Let's look at 17 crystals that contain tantalum. We use VASP 6.6.1 with PBE to calculate their elastic constant C11 and elastic constant C33, and the table sums them up. We work out the mean atomic mass from the formula, so it isn't a result of the calculations. Whether all of these crystals can be made is something these calculations do not show. A few exist only on paper.

| crystal | structure | C11 (GPa) | C33 (GPa) | mean atomic mass (u) |
|---|---|---|---|---|
| Li2TaAsO6 | P4/m | 277.5 | 431.7 | 36.57 |
| Li2TaNbO6 | R-3 | 264.5 | 275.5 | 38.37 |
| Ta2VC3 | P-3m1 | 571.0 | 526.9 | 74.81 |
| TaNbCN | P3m1 | 583.2 | 617.0 | 74.97 |
| TaAlRu2 | P4/mmm | 392.6 | 417.8 | 102.52 |
| Ta2NbN3 | P-62c | 516.2 | 643.0 | 82.80 |
| TaSiC2 | P6_3mc | 376.3 | 397.1 | 58.26 |
| Ta2WN3 | P-62m | 465.3 | 602.2 | 97.96 |
| Ta2Ag | CdI2 type | 244.5 | 391.6 | 156.59 |
| Ca2TaAlO6 | P4/mmm | 375.5 | 293.6 | 38.41 |
| Ta2Ir | I4/mcm | 359.1 | 417.6 | 184.71 |
| TaRuC2 | P4/mmm | 472.7 | 598.7 | 76.51 |
| Ta2AsP | P-6m2 | 268.4 | 387.3 | 116.95 |
| YTaO4 | I4_1md | 368.3 | 375.5 | 55.64 |
| HfTa2C3 | P-3m1 | 567.4 | 537.7 | 96.07 |
| TaNb2 | I4/mmm | 262.1 | 262.5 | 122.25 |
| TaNbP2 | P-6m2 | 278.3 | 407.1 | 83.95 |

The table shows a clear tendency. Crystals whose elastic constant C33 is higher mostly have an elastic constant C11 that is higher too. Take Li2TaAsO6 and TaSiC2. The elastic constant C33 of Li2TaAsO6 is higher, 431.7 GPa against 397.1 GPa, but its elastic constant C11, 277.5 GPa, is lower than that of TaSiC2, 376.3 GPa.

Ta2WN3 and Ta2VC3 break the pattern too: Ta2WN3 has the higher elastic constant C33 (602.2 GPa against 526.9 GPa), yet its elastic constant C11 is lower, 465.3 GPa against 571.0 GPa. TaNbCN has the highest elastic constant C11 in the table, 583.2 GPa, and Ta2Ag has the lowest, 244.5 GPa.